## Comparing distance to the site's neighbours and substitution energy across point defects in crystals that contain lanthanum

The table gives calculated values for 6 point defects in crystals that contain lanthanum. It shows the distance to the site's neighbours and substitution energy. We used SevenNet-l3i5+D3(BJ) in SevenNet for all of them.

| crystal | crystal structure | defect | mean distance to neighbours (Å) | substitution energy (eV) |
|---|---|---|---|---|
| La2O3 | C2/m | N-doped, −1% biaxial strain in the (11-20) plane, cell of 30 atoms | 2.71 | 5.1 |
| La2MgGeO6 | R-3 | Si-doped, cell of 40 atoms | 1.82 | -2.9 |
| LaLuY2O6 | P3m1 | Mg-doped, cell of 40 atoms | 2.42 | 4.5 |
| LaClO | P4/nmm | As-doped, cell of 24 atoms | 2.66 | 8.0 |
| La2YAlO6 | R-3 | Lu-doped, cell of 40 atoms | 2.17 | -0.7 |
| LaBN2 | P-1 | C-doped, cell of 24 atoms | 1.54 | 4.2 |

There is a trend in the table. Crystals with a higher substitution energy tend to have a larger distance to the site's neighbours. Compare As-doped LaClO with N-doped La2O3. The substitution energy is higher for As-doped LaClO (8.0 eV) than for N-doped La2O3 (5.1 eV). But the distance to the site's neighbours of As-doped LaClO (2.66 Å) is smaller than that of N-doped La2O3 (2.71 Å). The highest substitution energy belongs to As-doped LaClO, with 8.0 eV. The lowest substitution energy belongs to Si-doped La2MgGeO6, with -2.9 eV. The defect energies are for neutral defects. Atoms are exchanged with the pure elements.